Effective electron mass and minimum direct gap across crystals that contain magnesium

The table holds calculated effective electron mass and minimum direct gap for 10 crystals that contain magnesium. All runs used LDA in CP2K. I used structures that had already been relaxed with r2SCAN.

<table>
<tr><th>crystal</th><th>electron mass (mₑ)</th><th>minimum direct gap (eV)</th></tr>
<tr><td>MgZn3Cd2O6 (Cm)</td><td>0.107</td><td>0.4</td></tr>
<tr><td>MgCo2O4 (Pmmn)</td><td>0.926</td><td>0.5</td></tr>
<tr><td>Mg2PCl (P-6m2)</td><td>0.260</td><td>0.7</td></tr>
<tr><td>MgZn3CdSe5 (Imm2)</td><td>0.087</td><td>1.0</td></tr>
<tr><td>MgCr2O4 (I4_1/amd)</td><td>0.863</td><td>1.2</td></tr>
<tr><td>Mg6TeSe3S2 (Pm)</td><td>0.187</td><td>1.5</td></tr>
<tr><td>MgZnSn2O6 (R3)</td><td>0.231</td><td>1.7</td></tr>
<tr><td>MgVAsO6 (Cm)</td><td>2.754</td><td>2.1</td></tr>
<tr><td>Mg5Se2S3 (Cm)</td><td>0.205</td><td>2.5</td></tr>
<tr><td>MgB2H8 (P4_2nm)</td><td>0.512</td><td>5.3</td></tr>
</table>

The largest effective electron mass in the table belongs to MgVAsO6, at 2.754 mₑ, and the smallest to MgZn3CdSe5, at 0.087 mₑ. In this table, the minimum direct gap and the effective electron mass show no clear relation. The 5 crystals that contain oxygen have a mean effective electron mass of 0.976 mₑ. The others average 0.250 mₑ.